Listed below are 8 crystals of two elements. For each, the volume per atom and maximum zone-centre phonon frequency without LO shift were calculated with PBEsol, using GPAW.

| crystal | structure | volume per atom (Å³) | max. phonon at Γ, no LO shift (cm⁻¹) |
|---|---|---|---|
| Rb3Sb | P6_3/mmc | 47.4 | 93.2 |
| LiRh | WC type | 13.1 | 433.9 |
| In2Cu | antifluorite | 20.3 | 160.5 |
| Re2Si | I4/mmm | 13.4 | 343.8 |
| NiAu3 | Cu3Au type | 15.6 | 177.6 |
| RuGe | CsCl type | 13.5 | 166.5 |
| ScIr3 | Cu3Au type | 14.8 | 268.5 |
| Fe3Pt | Cu3Au type | 12.5 | 293.1 |

Among these crystals, the volume per atom is largest for Rb3Sb (47.4 Å³). It is smallest for Fe3Pt (12.5 Å³). Crystals with a higher maximum zone-centre phonon frequency without LO shift mostly have a smaller volume per atom. This is a tendency, and exceptions occur. Against the trend, the volume per atom of LiRh is larger than that of Fe3Pt, at 13.1 Å³ against 12.5 Å³. This holds although the maximum zone-centre phonon frequency without LO shift of LiRh is higher, at 433.9 cm⁻¹ against 293.1 cm⁻¹.